**A comparison of crystals of space group Amm2 that contain oxygen by lattice parameter b, formation energy and band gap**

I used SIESTA with AM05 to calculate the lattice parameter b, formation energy and band gap for 6 crystals of space group Amm2 that contain oxygen. The table gives the values I obtained. I did not calculate the mean atomic mass, since it can be worked out from the chemical formula alone.

| crystal | b (Å) | mean atomic mass (u) | formation energy (eV/atom) | band gap (eV) |
|---|---|---|---|---|
| KLaHf2O6 | 5.7702 | 63.10 | −3.3370 | 3.39 |
| BaSrTi2O6 | 7.8726 | 41.67 | −3.2924 | 1.79 |
| KLaZr2O6 | 5.8074 | 45.64 | −3.2567 | 3.05 |
| KLaTi2O6 | 5.5159 | 36.97 | −3.1505 | 1.89 |
| ScTiBi2O6 | 5.7203 | 60.68 | −2.2135 | 0.00 |
| TiAlBi2O6 | 5.4695 | 58.88 | −2.0805 | 0.00 |

In general I found that a higher formation energy goes together with a smaller lattice parameter b, but not in every case. For BaSrTi2O6 and KLaHf2O6, the relation is reversed. The formation energy of BaSrTi2O6 is higher (−3.2924 eV/atom against −3.3370 eV/atom), but its lattice parameter b is larger (7.8726 Å against 5.7702 Å). I also looked at the series KLaTi2O6 5.5159 Å, KLaZr2O6 5.8074 Å, KLaHf2O6 5.7702 Å. Here a single element is replaced by the next one down its group, but the lattice parameter b goes up at some steps and down at others.

Band gaps calculated with AM05 are usually smaller than measured ones. Not all of these crystals are necessarily possible to make, and calculations like mine cannot show which are. Some exist only on paper.